# Table of maximum atomic spin moment and gap between filled and empty levels for point defects in crystals that contain oxygen

Below are 10 point defects in crystals that contain oxygen with their maximum atomic spin moment and gap between filled and empty levels. The values come from PBEsol calculations run in the unnamed plane-wave code.

```
crystal    crystal structure                                      defect  max. spin moment of an atom (μB)  gap between filled and empty levels (eV)
LaN3O6                   R3m                                     16.7% C                               0.2                                     1.017
Ca2NbBiO6               Amm2                  La-doped, cell of 40 atoms                               0.1                                     0.557
Mg2V2O7                 C2/m   O vacancy (2-fold site), cell of 32 atoms                               0.5                                     0.483
ZnSiO3                  Imm2                                     5.56% N                               0.5                                     0.455
HfSiO4              I4_1/amd                  Rh-doped, cell of 48 atoms                               0.5                                     0.260
GeO2                  P3_121                  Zn-doped, cell of 27 atoms                               0.4                                     0.094
Al2O3                    R-3  Al vacancy (site 1 of 3), cell of 69 atoms                               0.3                                     0.000
Ni3TeO6                   R3                  Cl-doped, cell of 40 atoms                               1.6                                     0.000
MnSi2O5                 C2/c                  Al-doped, cell of 32 atoms                               3.9                                     0.000
Hf2SiSnO8              I-4m2                Sn vacancy, cell of 47 atoms                               0.7                                     0.000
```

Crystals with a larger maximum atomic spin moment tend to have a smaller gap between filled and empty levels. Compare the O vacancy in Mg2V2O7 with the Al vacancy in Al2O3. With 0.5 μB against 0.3 μB, the O vacancy in Mg2V2O7 has the larger maximum atomic spin moment. Its gap between filled and empty levels, however, is larger, at 0.483 eV against 0.000 eV.